The values of net spin moments per atom shown here for 7 crystals that contain cobalt come from PW91 calculations carried out in GPAW 26.7.0. Before these calculations, all structures had been relaxed using PBE. The mean atomic mass was worked out from the formula of each crystal, not from the calculations.

| crystal | structure | net moment per atom (μB) | mean atomic mass (u) |
|---|---|---|---|
| KCoF3 | cubic perovskite | 0.00 | 31.01 |
| Fe7Co | Cmmm | 2.19 | 56.23 |
| TiMn2Co4Sb | P4/mmm | 1.37 | 64.40 |
| CoCuPd | P3m1 | 0.66 | 76.30 |
| TaNbCo4 | P-3m1 | 0.27 | 84.93 |
| Co2NiPdPt2 | C2/m | 0.92 | 112.19 |
| MnCoPd3Pt3 | P-4m2 | 0.93 | 127.30 |

Across these crystals, the net spin moment per atom and the mean atomic mass do not appear to be related in any obvious way. In this set, KCoF3 has the smallest net spin moment per atom, at 0.00 μB, and Fe7Co the largest net spin moment per atom, at 2.19 μB.